Calculated values of lattice parameter a and density for crystals of space group P2_13

For 7 crystals of space group P2_13, I calculated the lattice parameter a and density with WC as implemented in Quantum ESPRESSO. The results are collected in the following table.

```
crystal	a (Å)	density (g/cm³)
SnSO	5.733	5.88
NiSi	4.477	6.42
FeSi	4.412	6.49
CoSi	4.391	6.83
RuSi	4.702	8.25
HfSO	5.657	8.31
PtSi	4.914	12.49
```

For these crystals, knowing the lattice parameter a says little about the density. SnSO has the largest lattice parameter a in the table, at 5.733 Å, while the smallest lattice parameter a, 4.391 Å, belongs to CoSi.